## Crystals that contain gold: Fermi velocity and volume per atom

We calculated Fermi velocity and volume per atom for 9 crystals that contain gold. The runs used PBE in Quantum ESPRESSO 7.5. Results are in the table.

```
crystal      structure  mean Fermi velocity (×10⁵ m/s)  volume per atom (Å³)
AgAu2Pd          P-6m2                             8.0                  17.2
Au3Pd       Cu3Au type                             8.2                  17.2
Au2Pd           I4/mmm                             7.9                  17.0
GaAuS2            P3m1                             2.2                  22.3
InAuSb2            R3m                             5.7                  33.0
InAgAuPd          P3m1                             8.7                  18.6
Zn2Au     antifluorite                            11.0                  19.0
TiCu2Au          F-43m                             3.2                  14.7
Zr2Au           I4/mmm                             4.2                  21.3
```

The Fermi velocity ranges from 2.2 ×10⁵ m/s for GaAuS2 to 11.0 ×10⁵ m/s for Zn2Au. No clear link between the volume per atom and the Fermi velocity appears in these results. Mean Fermi velocity: 8.2 ×10⁵ m/s for the 4 crystals that contain palladium, 5.3 ×10⁵ m/s for the rest.